Calculated surface energy and maximum atomic spin moment for films that contain cobalt

The table below lists the surface energy and maximum atomic spin moment of 14 films that contain cobalt, all calculated with PBE in VASP 6.6.1.

```
crystal         crystal structure    film  surface energy (J/m²)  max. spin moment of an atom (μB)
MnCo2Pd(110)                 P4mm   3.9 Å                  1.861                              3.83
MnAlCoCu(110)                P4mm   8.3 Å                  1.587                              3.65
Fe4CoNi2(0001)               R-3m   5.7 Å                  2.085                              3.04
Fe2CoNiB2(110)               Fmm2   5.4 Å                  2.399                              2.78
Fe3CoB2(110)                 Fmm2   5.4 Å                  2.639                              2.72
Fe5Co(010)                   Cmmm   6.0 Å                  2.372                              2.72
CoNi2Pd(010)                 C2/m   5.2 Å                  1.946                              2.03
CoRh(10-10)                  R-3m   4.6 Å                  2.171                              2.01
CoNi3Pt2(100)                C2/m  12.8 Å                  1.344                              1.97
Co4Pd(010)                   Immm   7.1 Å                  2.189                              1.90
Co6Pd(100)                   C2/m   4.2 Å                  2.104                              1.89
Co3Ir(0001)              P6_3/mmc   8.2 Å                  2.156                              1.72
Ta2CoMo(110)              Heusler   4.5 Å                  2.408                              0.00
Al3CoNiPt(110)               C2/m   4.9 Å                  1.610                              0.00
```

We see no clear connection between the surface energy and the maximum atomic spin moment among these crystals. Averaged over the 4 crystals that contain iron, the surface energy is 2.374 J/m², whereas the remaining crystals average 1.938 J/m². Of all the crystals listed, Fe3CoB2(110) has the highest surface energy (2.639 J/m²) and CoNi3Pt2(100) the lowest (1.344 J/m²). Fe2CoNiB2(110) and Ta2CoMo(110) differ little in surface energy, at 2.399 J/m² and 2.408 J/m², but clearly in maximum atomic spin moment, at 2.78 μB and 0.00 μB.